What follows are the calculated electronic permittivity, minimum direct gap and maximum zone-centre phonon frequency without LO shift of 6 crystals of space group I-4. The method was LDA, and the program was VASP.

```
crystal    electronic relative permittivity  minimum direct gap (eV)  max. phonon at Γ, no LO shift (cm⁻¹)
Mg2SiSnN4                               5.1                      2.6                                 782.4
SiGe5N8                                 5.4                      2.5                                 882.1
Al2GaInN4                               5.5                      2.2                                 723.4
Hf5SiN8                                 8.2                      1.8                                 818.3
Al2CdTe4                                8.7                      1.7                                 333.1
Zr5SiN8                                 9.2                      1.6                                 780.9
```

Rank the crystals by electronic permittivity, then by minimum direct gap. One ranking is the exact reverse of the other. The electronic permittivity spans a range from 5.1 for Mg2SiSnN4 to 9.2 for Zr5SiN8.